## Maximum zone-centre phonon frequency without LO shift, minimum optical phonon frequency and lattice parameter a of crystals of space group Pm-3m that contain boron, calculated values

For 6 crystals of space group Pm-3m that contain boron, we calculated the maximum zone-centre phonon frequency without LO shift, minimum optical phonon frequency and lattice parameter a with SevenNet-l3i5, using SevenNet. The results are given below. No calculation enters the mean atomic mass, which is fixed by the chemical formula.

```
crystal  max. phonon at Γ, no LO shift (cm⁻¹)  mean atomic mass (u)  min. optical phonon at Γ (cm⁻¹)   a (Å)
CeIr3B                                    342                145.52                             -123  4.2833
BaB6                                     1089                 28.88                              187  4.2782
SrB6                                     1156                 21.78                              173  4.1994
LaB6                                     1254                 29.11                              127  4.1555
CeB6                                     1365                 29.28                              151  4.1150
YB6                                      1360                 21.97                               49  4.1014
```

The lattice parameter a is largest for CeIr3B (4.2833 Å) and smallest for YB6 (4.1014 Å). Where the maximum zone-centre phonon frequency without LO shift is higher, the lattice parameter a is usually smaller. CeB6 departs from this trend. Its maximum zone-centre phonon frequency without LO shift is higher than that of YB6 (1365 cm⁻¹ against 1360 cm⁻¹), yet its lattice parameter a is larger (4.1150 Å against 4.1014 Å).

Where the table lists a negative phonon frequency, the frequency is imaginary, and the structure is unstable in the form considered.